**Calculated longitudinal speed of sound and mean nearest-neighbour distance of crystals of space group Cmcm**

For 7 crystals of space group Cmcm we tabulate the longitudinal speed of sound and mean nearest-neighbour distance. These are computed results, obtained with PBEsol using the unnamed plane-wave code.

| crystal | longitudinal speed of sound (km/s) | mean nearest-neighbour distance (Å) |
|---|---|---|
| TiAl2O5 | 9.372 | 1.85 |
| MgAu2P | 3.227 | 2.59 |
| TiV2C | 8.114 | 2.20 |
| Rh2W | 5.870 | 2.67 |
| Ca2AuN | 4.233 | 2.49 |
| SrBiBrO2 | 3.299 | 2.48 |
| Zr2HfAlN | 5.910 | 2.37 |

- There is a tendency, rather than a strict rule, for a larger mean nearest-neighbour distance to accompany a lower longitudinal speed of sound.
- The trend does not hold for Rh2W and SrBiBrO2. Although the mean nearest-neighbour distance of Rh2W is larger (2.67 Å against 2.48 Å), its longitudinal speed of sound of 5.870 km/s is higher than the 3.299 km/s of SrBiBrO2.
- Of the crystals listed, Rh2W has the largest mean nearest-neighbour distance (2.67 Å) and TiAl2O5 the smallest (1.85 Å).